Using GPAW 26.7.0 at the PBEsol level, we have calculated the defect formation energy and outward shift of the neighbours of 10 arsenic vacancies. The results are collected in the table below.

\begin{tabular}{lrrrr}
\hline
crystal & crystal structure & defect & defect formation energy (eV) & mean outward shift of neighbours (Å) \\
\hline
GaAs & Pa-3 & As vacancy, cell of 31 atoms & 2.0 & -0.352 \\
AlAs & Imm2 & As vacancy, −1.6\% biaxial strain in the (110) plane, cell of 31 atoms & 2.9 & -0.328 \\
Ga6SbAs5 & Cm & As vacancy (site 1 of 5), cell of 23 atoms & 2.6 & -0.156 \\
BaCu4As2 & R-3m & As vacancy, cell of 27 atoms & 1.9 & -0.143 \\
YScTa2Ga4As4 & C222 & As vacancy (14-fold site), cell of 23 atoms & 1.9 & -0.051 \\
GeAsSe & – & As vacancy, sheet, cell of 23 atoms & 1.6 & -0.037 \\
Li6SbAs & R-3m & As vacancy, cell of 31 atoms & 3.6 & -0.002 \\
CdAs2O6 & P-31m & As vacancy, cell of 26 atoms & 11.9 & 0.080 \\
Sr2AsH & P4/mmm & As vacancy, cell of 31 atoms & 3.3 & 0.081 \\
Ga5BAs6 & P3m1 & As vacancy (site 4 of 6), cell of 47 atoms & 1.6 & 0.866 \\
\hline
\end{tabular}

Comparison of the defect formation energy with the outward shift of the neighbours reveals no consistent trend across these crystals. Energies are quoted for neutral defects, with the pure elements serving as the reference for exchanged atoms.